Calculated with MACE-MPA-0+D3(BJ) in MACE 0.3.16, the elastic constant C11 and minimum optical phonon frequency of 8 crystals of space group P3m1 are collected in the table below.

| crystal | C11 (GPa) | min. optical phonon at Γ (cm⁻¹) |
|---|---|---|
| Mg2Hg4Te3Se3 | 60 | 16 |
| BiPTe2 | 68 | 22 |
| Hf2Se3S | 123 | 23 |
| ScGaIn2As4 | 79 | 27 |
| Mg3Zn2CdS6 | 99 | 27 |
| MgZnCdSe3 | 78 | 30 |
| ScInO3 | 225 | 65 |
| SiGeN2 | 255 | 126 |

With 255 GPa, SiGeN2 has the highest elastic constant C11 listed, while Mg2Hg4Te3Se3 has the lowest at 60 GPa. The table shows a tendency for a higher minimum optical phonon frequency to go along with a higher elastic constant C11. MgZnCdSe3 and Hf2Se3S go against this tendency. The minimum optical phonon frequency of MgZnCdSe3 is higher (30 cm⁻¹ against 23 cm⁻¹), but its elastic constant C11 is lower (78 GPa against 123 GPa).